Calculated maximum atomic spin moments for crystals that contain cobalt

Listed are 10 crystals that contain cobalt with their maximum atomic spin moments, as calculated in VASP 6.6.1 with r2SCAN. The structures used here came from an earlier relaxation with PBEsol. The mean atomic mass was not calculated but followed from the formula.

\begin{tabular}{lrrr}
\hline
crystal & structure & mean atomic mass (u) & max. spin moment of an atom (μB) \\
\hline
MnCoPd & P-3m1 & 73.4 & 3.8 \\
Fe3Co4Ni5 & Pmm2 & 58.1 & 3.0 \\
Fe4Co3Ni & Cmmm & 57.4 & 3.0 \\
HfFeCoNi & Pmm2 & 88.0 & 2.9 \\
Mg2CdCoO4 & Pm & 35.5 & 2.6 \\
GaFe2Co & Heusler & 60.1 & 2.6 \\
CoO & Cmc2\_1 & 37.5 & 2.4 \\
CrFeCoGe & F-43m & 59.9 & 2.1 \\
Co3Ag2 & R-3m & 78.5 & 1.9 \\
CoPtRu6Si8 & Pm & 67.8 & 0.7 \\
\hline
\end{tabular}

The maximum atomic spin moment and the mean atomic mass did not follow each other in any clear way here. At the top of the range in maximum atomic spin moment stood MnCoPd with 3.8 μB, and at the bottom CoPtRu6Si8 with 0.7 μB.